Calculated values of mean nearest-neighbour distance and surface energy across films with (010) faces

For 7 films with (010) faces, we report the mean nearest-neighbour distance and surface energy as obtained from calculations with PET-OMat-S, run in UPET.

| crystal | crystal structure | film | mean nearest-neighbour distance (Å) | surface energy (J/m²) |
|---|---|---|---|---|
| BaTiAg2S4(010) | I222 | 10.5 Å | 2.445 | 0.17 |
| HfWN2O2(010) | Pc | 15.1 Å | 1.950 | 0.83 |
| ZrTi2N3(010) | Immm | 4.4 Å | 2.088 | 1.16 |
| TiPdSi2(010) | Pmc2_1 | 4.8 Å | 2.435 | 1.28 |
| NbAl(010) | Cmmm | 6.4 Å | 2.801 | 1.66 |
| Fe2Co2NiPt(010) | Amm2 | 3.6 Å | 2.450 | 2.33 |
| Fe2Ni(010) | Immm | 6.8 Å | 2.463 | 2.40 |

The mean nearest-neighbour distance ranges from 1.950 Å for HfWN2O2(010) up to 2.801 Å for NbAl(010). Across the table, crystals with a higher surface energy tend to have a larger mean nearest-neighbour distance as well, although the trend is not strict. An example that runs the other way is ZrTi2N3(010), whose surface energy of 1.16 J/m² is higher than the 0.17 J/m² of BaTiAg2S4(010), while its mean nearest-neighbour distance, 2.088 Å, is smaller than the 2.445 Å found for BaTiAg2S4(010).